I've put the formation energy and volume per atom of 17 crystals that contain nitrogen into the table below. The figures come from PBE+D3(BJ) calculations run in VASP 6.6.1. The mean atomic mass isn't a calculated result, of course: it follows directly from the formula.

| crystal | mean atomic mass (u) | formation energy (eV/atom) | volume per atom (Å³) |
|---|---|---|---|
| BePbN2 (P-6m2) | 61.06 | 1.238 | 14.4 |
| WMoI2N2 (P-6m2) | 93.60 | 0.421 | 15.9 |
| In3BN4 (Cmc2_1) | 51.41 | -0.004 | 12.4 |
| NbMoN2Cl2 (P-6m2) | 47.96 | -0.160 | 14.6 |
| GaB7PN7 (Imm2) | 17.15 | -0.199 | 10.5 |
| MoN (I4/mmm) | 54.98 | -0.222 | 11.4 |
| GaB3PN3 (Cm) | 21.89 | -0.360 | 11.4 |
| Ga3B3SbN5 (P3m1) | 36.12 | -0.366 | 10.5 |
| TaIN (P3m1) | 107.29 | -0.406 | 19.0 |
| B5SbN6 (R32) | 21.65 | -0.471 | 10.4 |
| TiPbN2 (P3m1) | 70.77 | -0.489 | 17.0 |
| TaBrN (P3m1) | 91.62 | -0.513 | 17.1 |
| Ga2B3AsN4 (R3m) | 30.28 | -0.561 | 9.5 |
| B6AsN5 (Amm2) | 17.48 | -0.611 | 10.0 |
| AlB5PN5 (Amm2) | 15.17 | -0.749 | 10.4 |
| ScAlB10N12 (Imm2) | 14.51 | -1.029 | 9.5 |
| Al3BN4 (Cmc2_1) | 18.47 | -1.265 | 9.2 |

There is a general tendency for the mean atomic mass to be higher where the volume per atom is larger. The trend breaks down for GaB7PN7 and Ga2B3AsN4. Although GaB7PN7 has the larger volume per atom of the two (10.5 Å³ and 9.5 Å³), its mean atomic mass is lower than that of Ga2B3AsN4 (17.15 u and 30.28 u). TaIN has the largest volume per atom in the table, at 19.0 Å³, and Al3BN4 the smallest, at 9.2 Å³. The 10 crystals that contain boron have a mean volume per atom of 10.4 Å³, compared with 15.6 Å³ for the rest.